The minimum optical phonon frequency, Poisson's ratio and lattice parameter a in the following table were computed in UPET with PET-OMAD-S, for 7 crystals of space group I4/mmm that contain germanium.

```
crystal,min. optical phonon at Γ (cm⁻¹),Poisson's ratio,a (Å)
WGe2,167,0.202,3.305
NbGe2,160,0.221,3.372
CaRh2Ge2,138,0.293,4.111
W3Ge4,101,0.233,3.270
CaPd2Ge2,85,0.357,4.263
W2Ge3,84,0.319,3.240
CaNi2Ge2,75,0.323,4.027
```

Looking down the columns, the crystals with the higher Poisson's ratio usually have the lower minimum optical phonon frequency. Compare CaRh2Ge2 and W3Ge4: the Poisson's ratio is higher for CaRh2Ge2 (0.293, against 0.233), but the minimum optical phonon frequency is higher (138 cm⁻¹, against 101 cm⁻¹). Of all the crystals here, WGe2 has the highest minimum optical phonon frequency (167 cm⁻¹), while CaNi2Ge2 has the lowest (75 cm⁻¹).